Calculated change in volume per atom and substitution energy of point defects in crystals that contain silicon

For 10 point defects in crystals that contain silicon, the table gives the change in volume per atom and substitution energy as PBE calculations in GPAW 26.7.0 yield them.

| crystal | crystal structure | defect | change in volume (%) | substitution energy (eV) |
|---|---|---|---|---|
| Hf2Si2SeS | P4mm | C-doped, cell of 24 atoms | -1.78 | 3.5 |
| Zr4Pt3RuSi4 | Pm | Bi-doped, cell of 24 atoms | 3.66 | 2.6 |
| SiC | P6_3mc | P-doped, +1.2% biaxial strain in the (0001) plane, cell of 32 atoms | -0.50 | 2.0 |
| TaSiC2 | P3m1 | Ga-doped, cell of 36 atoms | 1.23 | 0.9 |
| Si2Ge5Sn | P3m1 | Sb-doped, cell of 32 atoms | 0.46 | 0.4 |
| Si3Ge | P3 | As-doped, cell of 36 atoms | 0.03 | 0.4 |
| SiGe5 | Cm | P-doped, +1.5% biaxial strain in the (11-20) plane, cell of 24 atoms | 0.48 | 0.2 |
| SiSnC2 | P3m1 | Ta-doped, cell of 36 atoms | -0.70 | -0.4 |
| Si2GeN4 | R3m | O-doped, cell of 28 atoms | 1.60 | -0.8 |
| Cu2HgSiSe4 | I-4 | Al-doped, cell of 32 atoms | 0.31 | -1.0 |

Of all entries, C-doped Hf2Si2SeS shows the highest substitution energy (3.5 eV), while Al-doped Cu2HgSiSe4 shows the lowest (-1.0 eV). In this set, the substitution energy does not follow the change in volume per atom in any recognizable way.